The table lists the densities of states near the Fermi level of 12 crystals that contain copper, which we calculate with revPBE in FLEUR. Before these calculations, PBEsol relaxes all crystal structures. Unlike the other columns, the mean atomic mass follows directly from the formula.

| crystal | mean atomic mass (u) | DOS within 0.2 eV of the Fermi level (states/eV per atom) |
|---|---|---|
| Al3NiCu2 (P-3m1) | 44 | 0.2 |
| CuS (P4_2/mmc) | 48 | 0.4 |
| CdCuSn2O6 (R3) | 51 | 0.6 |
| CoNiCu2 (I-4m2) | 61 | 1.2 |
| Ti6CuIr (Pm-3) | 68 | 1.3 |
| Ni2CuSn (Ama2) | 75 | 0.6 |
| Cu2AgRu (P3m1) | 84 | 0.8 |
| ZrCu2Sb2 (P-3m1) | 92 | 0.4 |
| CuAg2Sn (Pmn2_1) | 99 | 0.3 |
| CoCuPt (P3m1) | 106 | 0.9 |
| ZrCu2Bi2 (P-3m1) | 127 | 0.4 |
| CuHg3 (Cu3Au type) | 166 | 0.4 |

Al3NiCu2 gives the lowest density of states near the Fermi level we find in this table, 0.2 states/eV per atom, while Ti6CuIr gives the highest density of states near the Fermi level, 1.3 states/eV per atom. No clear tendency connects mean atomic mass and density of states near the Fermi level in the table.